We calculated maximum atomic spin moment and density of states near the Fermi level for 10 crystals that contain gold. The method was PBEsol and the program was Quantum ESPRESSO. The results are collected in the table below. The mean atomic mass follows from the formula alone. No calculation of the crystal is needed for it.

```
crystal        structure  max. spin moment of an atom (μB)  mean atomic mass (u)  DOS within 0.2 eV of the Fermi level (states/eV per atom)
MnAu           CsCl type                              3.83                125.95                                                       0.61
MnAuSi      half-Heusler                              3.74                 93.33                                                       0.20
Mn2AgAuAs2         P-4m2                              3.42                 94.09                                                       0.46
FeNi2Au             Pmma                              2.95                 92.55                                                       0.93
Fe2CoAu             Pmmm                              2.64                 91.90                                                       0.74
Co3Au         Cu3Au type                              1.78                 93.44                                                       1.05
LaCoAuGe2          I-4m2                              1.30                108.01                                                       0.62
TiAu             WC type                              0.47                122.42                                                       1.10
Ni2AgAu             Pmm2                              0.42                105.56                                                       1.19
NiAu                C2/m                              0.41                127.83                                                       1.21
```

The highest density of states near the Fermi level in this set belongs to NiAu, and the lowest density of states near the Fermi level belongs to MnAuSi. Their values are 1.21 states/eV per atom and 0.20 states/eV per atom. Sorting the rows by density of states near the Fermi level reveals a pattern. Crystals whose density of states near the Fermi level is higher tend to have a maximum atomic spin moment that is smaller, though not in every case. Not every pair fits. Compare FeNi2Au (density of states near the Fermi level 0.93 states/eV per atom, maximum atomic spin moment 2.95 μB) with LaCoAuGe2 (density of states near the Fermi level 0.62 states/eV per atom, maximum atomic spin moment 1.30 μB). The density of states near the Fermi level is higher for FeNi2Au, and yet the maximum atomic spin moment is larger. A useful pair is MnAu and LaCoAuGe2. Their density of states near the Fermi level is almost equal (0.61 states/eV per atom and 0.62 states/eV per atom), but the maximum atomic spin moment is 3.83 μB for MnAu and 1.30 μB for LaCoAuGe2. Averaged over the 3 crystals that contain manganese, the density of states near the Fermi level is 0.42 states/eV per atom. Averaged over all other crystals, it is 0.98 states/eV per atom.